# The band gap and effective electron mass of crystals of four elements from calculation

Collected below are the band gap and effective electron mass of 6 crystals of four elements, obtained from LDA calculations carried out with SIESTA. Geometries were taken from an earlier relaxation with PBEsol. The mean atomic mass is not a calculated result. It follows directly from the chemical formula.

| crystal | mean atomic mass (u) | band gap (eV) | electron mass (mₑ) |
|---|---|---|---|
| Na6WSiO8 (P2) | 29.9 | 2.948 | 3.260 |
| TiSi2Ge3N8 (Pm) | 31.0 | 2.006 | 1.367 |
| SiGeSn2O8 (I-4) | 38.8 | 1.392 | 0.202 |
| K2TaSbO6 (P4/mmm) | 47.7 | 0.338 | 0.212 |
| Ga4SbAsP2 (Pmm2) | 67.2 | 0.394 | 0.052 |
| Zr2HfSnSe8 (I-4) | 92.6 | 0.344 | 0.536 |

Within this set, Na6WSiO8 shows the largest band gap and K2TaSbO6 the smallest. A larger band gap generally goes along with a lower mean atomic mass in this table. Counter to this trend, the band gap of Ga4SbAsP2 (0.394 eV) is larger than that of K2TaSbO6 (0.338 eV), and yet the mean atomic mass of Ga4SbAsP2 (67.2 u) is higher than that of K2TaSbO6 (47.7 u). The 3 crystals that contain silicon have a mean band gap of 2.115 eV, compared with 0.359 eV for the rest.